For 17 crystals of two elements, I computed the mean nearest-neighbour distance and density with SIESTA at the vdW-DF level, and the results are collected in the following table. Unlike the other columns, the mean atomic mass was not calculated but derived from the formula of each crystal.

| crystal | structure | mean nearest-neighbour distance (Å) | mean atomic mass (u) | density (g/cm³) |
|---|---|---|---|---|
| HfSi2 | Cmcm | 2.6027 | 78.22 | 7.573 |
| SiO2 | Pbcn | 1.7917 | 20.03 | 4.109 |
| CaF2 | Pmc2_1 | 2.2961 | 26.02 | 2.911 |
| ScHf5 | P-62m | 3.1492 | 156.23 | 11.275 |
| SiC | P6_3mc | 1.9131 | 20.05 | 3.080 |
| TaCo | CsCl type | 2.6925 | 119.94 | 13.255 |
| TaGe | zinc blende | 2.5612 | 126.79 | 8.139 |
| TaCo3 | Cu3Au type | 2.6004 | 89.44 | 11.944 |
| Ir5Sn7 | I4mm | 2.7234 | 149.34 | 11.371 |
| WO2 | rutile | 1.9953 | 71.95 | 10.332 |
| ScTa5 | P-62m | 2.9606 | 158.28 | 13.403 |
| BN | P-6m2 | 1.4626 | 12.41 | 2.168 |
| IrO2 | rutile | 1.9922 | 74.74 | 11.077 |
| BaF2 | fluorite | 2.7098 | 58.44 | 4.752 |
| CaMg3 | Fm-3m | 3.2502 | 28.25 | 1.775 |
| AgAu | WC type | 2.9677 | 152.42 | 13.495 |
| AgAu | CsCl type | 2.9068 | 152.42 | 13.387 |

CaMg3 has the largest mean nearest-neighbour distance in the table, at 3.2502 Å, while BN has the smallest, at 1.4626 Å. As a tendency, the mean atomic mass and the mean nearest-neighbour distance rise together: the crystals whose mean atomic mass is higher are mostly those whose mean nearest-neighbour distance is larger. Compared with CaMg3, TaGe has a higher mean atomic mass, 126.79 u against 28.25 u. Its mean nearest-neighbour distance, however, is smaller: 2.5612 Å for TaGe and 3.2502 Å for CaMg3.